### The formation energy and mean nearest-neighbour distance of crystals that contain tin from calculation

The calculations used PW91 as implemented in SIESTA. They were carried out for 10 crystals that contain tin. The table gives the resulting formation energy and mean nearest-neighbour distance. Unlike the other columns, the mean atomic mass is fixed by the formula.

```
crystal     structure  formation energy (eV/atom)  mean nearest-neighbour distance (Å)  mean atomic mass (u)
Sr2TiSnO6        Pmm2                     -2.7686                                 2.11                  43.8
HfSnO4         P2_1/c                     -2.5087                                 2.10                  60.2
HfSnO4          P-4m2                     -2.4801                                 2.07                  60.2
LaTaSn2O6         R-3                     -2.4526                                 2.14                  65.3
Ba2SrSn3O9     P4/mmm                     -2.2183                                 2.26                  57.5
Sn2SeS           R-3m                     -0.5037                                 2.98                  87.1
MgSnN2           P3m1                     -0.3769                                 2.08                  42.8
Ge5Sn7           P3m1                      0.0769                                 2.69                  99.5
SiSn6Pb5           P1                      0.1804                                 2.86                 148.0
Si2SnC5          P3m1                      0.8247                                 1.77                  29.4
```

No crystal in the table exceeds the mean nearest-neighbour distance of Sn2SeS, which is 2.98 Å. None falls below that of Si2SnC5, which is 1.77 Å. The table shows a tendency. A larger mean nearest-neighbour distance usually comes with a higher mean atomic mass. An exception appears with Sr2TiSnO6 and HfSnO4 (P-4m2). With 2.11 Å, Sr2TiSnO6 has the larger mean nearest-neighbour distance, while HfSnO4 (P-4m2) has 2.07 Å. The mean atomic mass of Sr2TiSnO6, 43.8 u, is lower than the 60.2 u of HfSnO4 (P-4m2).